**Volume per atom and density of crystals of space group P-42_1m**

The volume per atom and density of 16 crystals of space group P-42_1m fill the table below. None of these numbers is measured. GPAW 26.7.0 computes them all with PBEsol.

```
crystal	volume per atom (Å³)	density (g/cm³)
BaTe3	33.0	6.54
BeTe3	28.9	5.63
BaTeS2	25.7	5.32
BaS3	23.9	4.06
NaGe5	20.5	5.22
ScAgS2	18.5	4.87
Ba2ZnGe2O7	16.2	5.09
HfSnO4	12.4	8.08
HfTaO4	12.2	9.64
HfNbO4	12.1	7.66
MgSb2O6	11.6	5.80
HfTiO4	11.5	7.02
HfVO4	11.1	7.29
MgAs2O6	10.0	5.00
SnSiO4	9.9	5.88
AlPO4	8.2	4.14
```

- Between BaS3, at 4.06 g/cm³, and HfTaO4, at 9.64 g/cm³, lie the densities of all the other crystals.
- We find no obvious pattern linking the volume per atom to the density across the table.
- Mean atomic mass divided by volume per atom gives the density. With u for mass and Å³ for volume, the factor 1.6605 turns this into g/cm³.
- Each step down the group brings a larger value of the density: HfVO4 7.29 g/cm³, HfNbO4 7.66 g/cm³, HfTaO4 9.64 g/cm³.